**Work function and net spin moment per atom for a set of films with (10-10) faces**

This table contains work function and net spin moment per atom of 9 films with (10-10) faces. The values come from PBEsol calculations run in VASP 6.6.1.

```
crystal             crystal structure                     film  work function (eV)  net moment per atom (μB)
MnBi(10-10)                 NiAs type                    7.3 Å                4.43                     1.787
FePd(10-10)                      R-3m                    3.9 Å                4.68                     1.716
MnFeTe2(10-10)                  P-3m1                   14.1 Å                4.65                     1.227
MnCrTe2(10-10)                  P-3m1                   14.2 Å                4.59                     1.833
Zr3Ti(10-10)                        –  11 Å, Ti at the surface                4.05                     0.304
Ti2Cr2BiSb3(10-10)                  –  14 Å, Bi at the surface                4.62                     0.624
Co(10-10)                         hcp                    6.4 Å                4.84                     1.682
MnPdTe2(10-10)                  P-3m1                    7.1 Å                4.70                     0.937
CoPd(10-10)                         –   9 Å, Co at the surface                5.02                     1.118
```

Sorting the entries by net spin moment per atom does not produce any clear trend in work function.